Nitrogen-doped crystals that contain carbon: calculated maximum gap near the Fermi level and distance to the site's neighbours

In the table, calculated values of the maximum gap near the Fermi level and distance to the site's neighbours are given for 8 nitrogen-doped crystals that contain carbon. The calculations were performed with Quantum ESPRESSO 7.5 at the PBE level.

| crystal | crystal structure | defect | max. gap near the Fermi level (eV) | mean distance to neighbours (Å) |
|---|---|---|---|---|
| C | diamond | N-doped, cell of 54 atoms | 3.16 | 1.60 |
| Mg2C2S3O3 | C2 | N-doped, cell of 30 atoms | 2.12 | 1.28 |
| Si4GeC5 | Cm | N-doped, cell of 30 atoms | 1.47 | 1.93 |
| TiSi4C5 | R3m | N-doped, cell of 40 atoms | 1.21 | 1.95 |
| SiC | zinc blende | N-doped, cell of 32 atoms | 1.20 | 1.92 |
| Al2CS | R3m | N-doped, −2% biaxial strain in the (0001) plane, cell of 28 atoms | 1.01 | 1.97 |
| Y3C2I | P-3m1 | N-doped, cell of 24 atoms | 0.33 | 2.54 |
| SiSnC2 | P6_3mc | N-doped, cell of 32 atoms | 0.31 | 2.11 |

The distance to the site's neighbours ranges from 1.28 Å for N-doped Mg2C2S3O3 to 2.54 Å for N-doped Y3C2I. Crystals with a larger distance to the site's neighbours tend to have a smaller maximum gap near the Fermi level. Not every pair fits. For N-doped C the distance to the site's neighbours is 1.60 Å and the maximum gap near the Fermi level is 3.16 eV. For N-doped Mg2C2S3O3 they are 1.28 Å and 2.12 eV. The maximum gap near the Fermi level of N-doped C is larger, although its distance to the site's neighbours is larger.